## Table of volume per atom, Fermi velocity and net spin moment per atom for crystals that contain holmium

This table reports calculated volume per atom, Fermi velocity and net spin moment per atom for 7 crystals that contain holmium. The calculations were made with PBEsol in VASP.

```
crystal                volume per atom (Å³)  mean Fermi velocity (×10⁵ m/s)  net moment per atom (μB)
CaHoPd2 (Heusler)                    20.727                           1.014                     0.911
HoScSb2 (R-3m)                       26.560                           0.386                     0.931
HoPtBi (half-Heusler)                24.570                           0.903                     1.249
HoNiSb (half-Heusler)                20.541                           0.707                     1.282
Ho2ZnPd (P4/mmm)                     21.185                           0.997                     1.792
HoSb (rock salt)                     28.769                           0.321                     1.881
HoAs (rock salt)                     23.461                           0.303                     1.918
```

Where one crystal has a larger net spin moment per atom than another, its Fermi velocity is in most cases lower. The tendency does not hold for Ho2ZnPd and HoScSb2. The net spin moment per atom is 1.792 μB for Ho2ZnPd and 0.931 μB for HoScSb2, so it is larger for Ho2ZnPd, whereas the Fermi velocity of Ho2ZnPd (0.997 ×10⁵ m/s) is higher than that of HoScSb2 (0.386 ×10⁵ m/s). The net spin moment per atom ranges from 0.911 μB for CaHoPd2 to 1.918 μB for HoAs.